# Results for crystals that contain hafnium: volume per atom, density and formation energy

In the table that follows, 9 crystals that contain hafnium are listed together with their volume per atom, density and formation energy. These values were not measured but calculated, with AM05 in SIESTA. The mean atomic mass listed in the table followed from the formula alone, not from the calculations.

| crystal | structure | volume per atom (Å³) | density (g/cm³) | formation energy (eV/atom) | mean atomic mass (u) |
|---|---|---|---|---|---|
| Sr2Hf2Pb2As | Cc | 27.872 | 8.694 | -0.450 | 146 |
| Hf3WSi2 | C2 | 16.994 | 12.630 | -0.658 | 129 |
| HfMoSi | Pnma | 16.160 | 10.362 | -0.774 | 101 |
| Hf3C2N | I4/mmm | 11.971 | 13.258 | -1.416 | 96 |
| HfTiV2Se8 | Cmm2 | 21.955 | 6.051 | -0.816 | 80 |
| Hf2Ti2CN | I-4m2 | 14.234 | 9.308 | -1.049 | 80 |
| Y2Hf2O7 | C2/m | 16.036 | 6.089 | -3.565 | 59 |
| HfGeO4 | P-4m2 | 10.541 | 8.273 | -2.374 | 53 |
| HfTiV2O8 | Cmm2 | 10.562 | 5.977 | -2.940 | 38 |

The largest volume per atom in the table was that of Sr2Hf2Pb2As, 27.872 Å³, and the smallest was that of HfGeO4, 10.541 Å³. The formation energy and the volume per atom went largely together: a higher formation energy usually came with a larger volume per atom. This did not hold for Hf3C2N and Y2Hf2O7. The formation energy of Hf3C2N was higher (-1.416 eV/atom against -3.565 eV/atom), while its volume per atom was smaller (11.971 Å³ against 16.036 Å³). Averaged over the 3 crystals that contain oxygen, the volume per atom came to 12.380 Å³, against 18.198 Å³ for the remaining crystals.